**Table of Young's modulus, density and bulk modulus for crystals that contain arsenic**

The Young's modulus, density and bulk modulus in this table rest on calculations with SevenNet-0 in SevenNet and cover 15 crystals that contain arsenic.

| crystal | structure | Young's modulus (GPa) | density (g/cm³) | bulk modulus (GPa) |
|---|---|---|---|---|
| TaNbAs2P2 | Cm | 116.31 | 7.7 | 142 |
| Sn4AsP3 | Pm-3m | 92.11 | 6.0 | 65 |
| KCo2SbAs | I4mm | 41.76 | 5.4 | 40 |
| ScMn2AlAs | I4mm | 59.26 | 5.4 | 83 |
| Y4ZnAs4O | P-43m | 81.43 | 5.4 | 60 |
| In2SbAs | P-4m2 | 35.52 | 5.4 | 40 |
| GaIn4Sb2As3 | Cm | 40.94 | 5.3 | 42 |
| NbAsO4 | Cmmm | 164.75 | 5.2 | 129 |
| Cd2AsBr | P3m1 | 13.13 | 4.7 | 14 |
| Al3GaB2As6 | P31m | 82.90 | 4.3 | 74 |
| Na2MnZnAs2 | P-4m2 | 31.82 | 4.2 | 26 |
| Al4Sb3As | R3m | 52.88 | 4.0 | 52 |
| Al3GaSbAs2P | Pm | 72.07 | 3.9 | 65 |
| AlGa2AsP2 | Cm | 84.54 | 3.9 | 75 |
| Al5GaAs3P3 | P31m | 88.19 | 3.3 | 78 |

Knowing the Young's modulus of a crystal here says little about its density. The mean density is 4.1 g/cm³ for the 6 crystals that contain aluminium and 5.5 g/cm³ for all other entries. The density ranges from 3.3 g/cm³ for Al5GaAs3P3 to 7.7 g/cm³ for TaNbAs2P2.